Calculated distance to the site's neighbours and maximum gap near the Fermi level for point defects in crystals that contain oxygen

We start from a table of 10 point defects in crystals that contain oxygen. The columns give the distance to the site's neighbours and maximum gap near the Fermi level, which were obtained from r2SCAN+D3(BJ) calculations run in the unnamed plane-wave code.

```
crystal  crystal structure                      defect  mean distance to neighbours (Å)  max. gap near the Fermi level (eV)
NbI2O                   C2                    12.5% Ta                           1.9417                                1.03
NiO2             CdI2 type  Pt-doped, cell of 27 atoms                           1.9799                                1.08
TiO2              P4_2/mnm  Rh-doped, cell of 48 atoms                           1.9808                                1.10
HfTiO4               I-4m2  Nb-doped, cell of 30 atoms                           1.9963                                2.96
Ta2O5                 Pmmn                      25% Sn                           2.0461                                2.71
YAlO3                  R32  Ge-doped, cell of 40 atoms                           2.1123                                2.11
BaZn2O3               Immm                      25% In                           2.1949                                1.46
LiNbO3                 R3c                      25% Cu                           2.3574                                1.39
ZrO2                Pca2_1  Ca-doped, cell of 24 atoms                           2.3585                                3.56
YTaO4                 P2/c                    6.25% Se                           2.4639                                3.69
```

Comparing the columns, crystals with a larger maximum gap near the Fermi level mostly have a larger distance to the site's neighbours as well. An exception appears with Nb-doped HfTiO4 and LiNbO3 with 25% Cu. Although Nb-doped HfTiO4 has the larger maximum gap near the Fermi level (2.96 eV against 1.39 eV), its distance to the site's neighbours of 1.9963 Å is smaller than the 2.3574 Å of LiNbO3 with 25% Cu.

Ta2O5 with 25% Sn and BaZn2O3 with 25% In also go against the tendency. The maximum gap near the Fermi level of Ta2O5 with 25% Sn is larger (2.71 eV versus 1.46 eV), and still the distance to the site's neighbours of Ta2O5 with 25% Sn, at 2.0461 Å, is smaller than that of BaZn2O3 with 25% In, at 2.1949 Å. The maximum gap near the Fermi level ranges from 1.03 eV for NbI2O with 12.5% Ta up to 3.69 eV for YTaO4 with 6.25% Se.